For 9 crystals of space group Cmmm that contain oxygen, mean nearest-neighbour distance, effective electron mass, band gap and density were calculated with PBEsol using the unnamed code. The results are given below.

| crystal | mean nearest-neighbour distance (Å) | electron mass (mₑ) | band gap (eV) | density (g/cm³) |
|---|---|---|---|---|
| Ba2CaHf3O9 | 2.223 | 0.473 | 3.594 | 7.816 |
| Ba2CaZr3O9 | 2.234 | 0.496 | 3.193 | 5.661 |
| Ba3Ti2SnO9 | 2.141 | 2.251 | 2.367 | 6.559 |
| HfSiSn2O8 | 1.916 | 0.293 | 2.174 | 7.141 |
| SiGeSn2O8 | 1.864 | 0.228 | 1.425 | 6.238 |
| NbBiO4 | 2.035 | 0.530 | 1.360 | 7.225 |
| TaNbO5 | 1.905 | 0.387 | 1.289 | 4.468 |
| TaSbO5 | 1.903 | 0.341 | 0.413 | 4.901 |
| SrZn2O3 | 2.026 | 0.322 | 0.389 | 5.364 |

Of all entries, Ba2CaHf3O9 shows the largest band gap (3.594 eV) and SrZn2O3 the smallest (0.389 eV). A larger mean nearest-neighbour distance mostly goes with a larger band gap in this table. Compared with SiGeSn2O8, SrZn2O3 has a larger mean nearest-neighbour distance (2.026 Å against 1.864 Å) but a smaller band gap (0.389 eV against 1.425 eV), contrary to the tendency. The 3 crystals that contain barium have a mean band gap of 3.051 eV. For the others the mean is 1.175 eV.